**Surface energy, mean nearest-neighbour distance and density of states near the Fermi level of films that contain thorium**

The table lists the surface energy, mean nearest-neighbour distance and density of states near the Fermi level of 13 films that contain thorium, as calculated with r2SCAN in the unnamed plane-wave code.

```
crystal        crystal structure    film  surface energy (J/m²)  mean nearest-neighbour distance (Å)  DOS within 0.2 eV of the Fermi level (states/eV per atom)
ThBiSe(001)               P4/nmm   8.7 Å                    0.7                                3.172                                                       0.51
ThGa4Co(110)                Cmcm   8.0 Å                    1.4                                2.519                                                       0.57
ThGaSi(100)                I-4m2   8.3 Å                    1.2                                2.643                                                       0.57
ThSb2(100)                P4/nmm   8.7 Å                    1.1                                3.106                                                       0.61
ThInNi(10-10)              P-62m  18.8 Å                    1.5                                2.799                                                       0.62
ThPd2Si2(100)             I4/mmm  10.4 Å                    1.8                                2.556                                                       0.62
ThAl2(11-20)              P6/mmm   8.8 Å                    1.6                                2.801                                                       0.76
ThReB4(010)                 Cmmm   4.8 Å                    2.5                                2.035                                                       0.77
Th3Ge2(101)               P4/mbm   7.3 Å                    1.5                                2.899                                                       0.84
ThPd(001)                   Pnma  14.5 Å                    1.4                                2.921                                                       0.89
Th3LaZn2(110)               Fmm2   9.7 Å                    1.1                                2.976                                                       1.11
Th2Al(101)                I4/mcm   4.5 Å                    1.3                                3.053                                                       1.51
Th3Na(111)            Cu3Au type   8.6 Å                    0.9                                3.445                                                       1.76
```

A surface energy of 2.5 J/m² is calculated for ThReB4(010), the highest value in the table. The lowest, 0.7 J/m², belongs to ThBiSe(001). Crystals with a higher surface energy tend to have a smaller mean nearest-neighbour distance. ThAl2(11-20) does not follow this tendency. Compared with ThGa4Co(110), it has the higher surface energy (1.6 J/m² against 1.4 J/m²), but the larger mean nearest-neighbour distance (2.801 Å against 2.519 Å).